Here we have calculated the mean nearest-neighbour distance and layer spacing for 10 sheets that contain oxygen, using SevenNet-0+D3(BJ) as the method and SevenNet as the program, and collected the results in a table.

<table>
<tr><th>crystal</th><th>form</th><th>mean nearest-neighbour distance (Å)</th><th>layer spacing (Å)</th></tr>
<tr><td>TeO2</td><td>2 layers</td><td>1.945</td><td>5.949</td></tr>
<tr><td>PtO2</td><td>turned 180°, O over O</td><td>2.052</td><td>5.030</td></tr>
<tr><td>V2O5</td><td>2 layers</td><td>1.720</td><td>4.448</td></tr>
<tr><td>HgSO4</td><td>2 layers</td><td>1.610</td><td>4.843</td></tr>
<tr><td>AlGaO3</td><td>2 layers</td><td>1.839</td><td>6.848</td></tr>
<tr><td>Sb2Te2O</td><td>2 layers</td><td>2.546</td><td>5.838</td></tr>
<tr><td>Ge2CO2</td><td>3 layers</td><td>1.846</td><td>6.062</td></tr>
<tr><td>Sn3PbO4</td><td>2 layers</td><td>2.231</td><td>4.841</td></tr>
<tr><td>MgSn3O4</td><td>2 layers</td><td>2.096</td><td>4.635</td></tr>
<tr><td>BiClO</td><td>3 layers</td><td>2.570</td><td>7.384</td></tr>
</table>

If we sort the table by mean nearest-neighbour distance, BiClO comes out on top with 2.570 Å, and HgSO4 sits at the bottom with 1.610 Å. Knowing the mean nearest-neighbour distance of a crystal in this table does not tell us much about its layer spacing, since the two show no clear relation here.